Table of minimum direct gap and electronic permittivity for crystals that contain titanium

Using Quantum ESPRESSO, I obtained the minimum direct gap and electronic permittivity of 10 crystals that contain titanium at the PBEsol level. These calculated values are listed in the table. Before these calculations, I had relaxed all structures with PBE.

```
crystal         structure  minimum direct gap (eV)  electronic relative permittivity
KNaTiF6             F-43m                      4.8                             2.070
TiSiO4              F-43m                      4.3                             2.611
BaTiO3                R3m                      3.0                             5.573
CaTiO3               Amm2                      2.9                             5.587
BaTiO3               P4mm                      2.3                             5.877
PbTiO3               P4mm                      2.8                             6.233
SrTiO3   cubic perovskite                      2.2                             6.394
TiO2             I4_1/amd                      2.4                             6.727
PbTiO3               Amm2                      2.6                             7.098
TiSiC2               P3m1                      1.3                            12.875
```

At 4.8 eV, the minimum direct gap of KNaTiF6 is the largest in the table. The smallest minimum direct gap, 1.3 eV, belongs to TiSiC2. Crystals with a higher electronic permittivity tend to have a smaller minimum direct gap, although the trend is not strict. The trend breaks down for PbTiO3 (Amm2) relative to BaTiO3 (P4mm). Its electronic permittivity is higher, at 7.098 against 5.877, but its minimum direct gap is larger, at 2.6 eV against 2.3 eV.